### Calculated net spin moment per atom and band gap on the k-point mesh for crystals that contain oxygen

This log entry collects the net spin moment per atom and band gap on the k-point mesh of 8 crystals that contain oxygen, calculated at the r2SCAN level in VASP. Before these calculations, all crystal structures had been relaxed with PBE+U. A gap below 0.1 eV counts as zero. Mean atomic mass comes from the chemical formula, not from the calculations.

```
crystal	net moment per atom (μB)	mean atomic mass (u)	gap on the k-point mesh (eV)
Fe6HgO8 (Fm-3m)	1.467	44	0.00
V4Cu2O9 (P-3c1)	0.267	32	0.00
Y2Ga2Ni2O9 (Pbam)	0.133	39	0.28
VP3O9 (Cc)	0.154	22	1.01
BaMn7O12 (Im-3)	1.349	36	0.00
SrCoB3O7 (Cmme)	0.000	24	0.74
MnCrO3F2 (Cmcm)	0.714	28	0.00
Rb4MnO4 (P-1)	0.333	51	0.69
```

As a rule, though with exceptions, the net spin moment per atom is smaller in crystals whose band gap on the k-point mesh is larger. An exception is VP3O9 against Y2Ga2Ni2O9. Its band gap on the k-point mesh is larger (1.01 eV against 0.28 eV), yet its net spin moment per atom is larger (0.154 μB against 0.133 μB).